## A table of density and mean nearest-neighbour distance for crystals that contain palladium

We begin with a table of 8 crystals that contain palladium and their density and mean nearest-neighbour distance. The values come from calculations with MACE-MPA-0, carried out in MACE 0.3.16. Unlike the other columns, the mean atomic mass does not come from the calculations but from the formula of each crystal.

```
crystal       structure  density (g/cm³)  mean atomic mass (u)  mean nearest-neighbour distance (Å)
TiPd5             F-43m             9.79                 96.66                                 2.74
PdRh3              Imm2            11.98                103.79                                 2.72
PdRu3        Cu3Au type            11.99                102.41                                 2.72
Ni3Cu2PdSn2       Pn-3m             9.58                 80.88                                 2.63
CoPd               Cmmm            10.26                 82.68                                 2.57
NiPdGe2            P4mm             8.73                 77.59                                 2.48
Ti5Ni2PdSi8          Pm             5.04                 42.99                                 2.42
NiPdB            P4/mbm             9.29                 58.64                                 2.12
```

There is a tendency in the table for the mean nearest-neighbour distance to be larger where the mean atomic mass is higher. The tendency is not without exceptions. Compare PdRh3 with TiPd5: the mean atomic mass of PdRh3, 103.79 u, is higher than the 96.66 u of TiPd5, and yet the mean nearest-neighbour distance of PdRh3, 2.72 Å, is smaller than that of TiPd5, 2.74 Å.